The table lists the outward shift of the neighbours, defect formation energy and maximum shift of a host atom of 11 tin vacancies, calculated with PET-OMat-S in UPET 0.3.1.

```
crystal,crystal structure,defect,mean outward shift of neighbours (Å),defect formation energy (eV),max. shift of a host atom (Å)
SnSe2,Fd-3m,"Sn vacancy, cell of 23 atoms",0.35,3.3,0.82
Mg2SiSnN4,I-4,"Sn vacancy, cell of 31 atoms",0.23,7.1,0.23
HfPdSn,half-Heusler,"Sn vacancy, cell of 23 atoms",0.00,3.8,0.04
TiNiSn,half-Heusler,"Sn vacancy, cell of 23 atoms",-0.01,4.4,0.05
Nb6InSn,Pm-3,"Sn vacancy, cell of 31 atoms",-0.08,3.9,0.08
SnSeS,–,"Sn vacancy (next to 2 S and 4 Se), sheet, cell of 26 atoms",-0.10,3.5,1.10
Nb6SnPb,Pm-3,"Sn vacancy, cell of 31 atoms",-0.10,4.2,0.11
Si3Ge4Sn,P-43m,"Sn vacancy, cell of 31 atoms",-0.41,2.3,0.41
Ge3Sn,R3m,"Sn vacancy, cell of 27 atoms",-0.49,2.0,0.60
Si2Sn,P3m1,"Sn vacancy (site 1 of 4), cell of 35 atoms",-0.71,2.5,0.82
SiSn,P3m1,"Sn vacancy (site 1 of 3), cell of 23 atoms",-0.79,2.3,2.53
```

Across the table the outward shift of the neighbours ranges from -0.79 Å for the Sn vacancy in SiSn to 0.35 Å for the Sn vacancy in SnSe2. Crystals with a higher defect formation energy mostly have a larger outward shift of the neighbours as well. The Sn vacancy in Nb6SnPb goes against this tendency. Its defect formation energy is higher than that of the Sn vacancy in SnSe2 (4.2 eV against 3.3 eV), yet its outward shift of the neighbours is smaller (-0.10 Å against 0.35 Å). Averaged over the 4 crystals that contain silicon, the outward shift of the neighbours is -0.42 Å. For the rest it is -0.06 Å.

Only neutral defects are considered. Their energies assume atoms are exchanged with the pure elements.